### Crystals that contain hafnium: minimum direct gaps

This table holds calculated values of the minimum direct gaps for 14 crystals that contain hafnium. The calculations were done in GPAW at the LDA level. The crystal structures used here had been relaxed beforehand with PBE+D3(BJ). The mean atomic mass is not a calculated result. It follows directly from the chemical formula.

\begin{tabular}{lrrr}
\hline
crystal & structure & minimum direct gap (eV) & mean atomic mass (u) \\
\hline
HfTiCl8 & P2 & 2.35 & 51 \\
ZrHfCl8 & P2 & 3.49 & 55 \\
ZrHfTiS6 & R3 & 0.81 & 57 \\
ZrHfTiS6 & P3m1 & 0.32 & 57 \\
ZrHfS4 & P2/m & 0.73 & 66 \\
HfSO & P-4m2 & 1.63 & 76 \\
Zr2Hf2Se3S5 & Cm & 0.31 & 78 \\
Hf3SeS5 & P3m1 & 1.19 & 86 \\
Hf5Se2S8 & P-3m1 & 1.14 & 87 \\
ZrHfSe3S & Pm & 0.40 & 90 \\
ZrHfI4Cl4 & P2 & 1.85 & 92 \\
HfSeS & P-3m1 & 1.37 & 97 \\
Hf2Se3S & P3m1 & 1.11 & 104 \\
HfTiI8 & C2 & 0.98 & 124 \\
\hline
\end{tabular}

For the minimum direct gap, the two extremes are ZrHfCl8, at 3.49 eV, and Zr2Hf2Se3S5, at 0.31 eV. If we compare the mean atomic mass with the minimum direct gap, no consistent pattern appears for these crystals. The 3 crystals that contain chlorine have a mean minimum direct gap of 2.56 eV, while the others have a mean of 0.91 eV.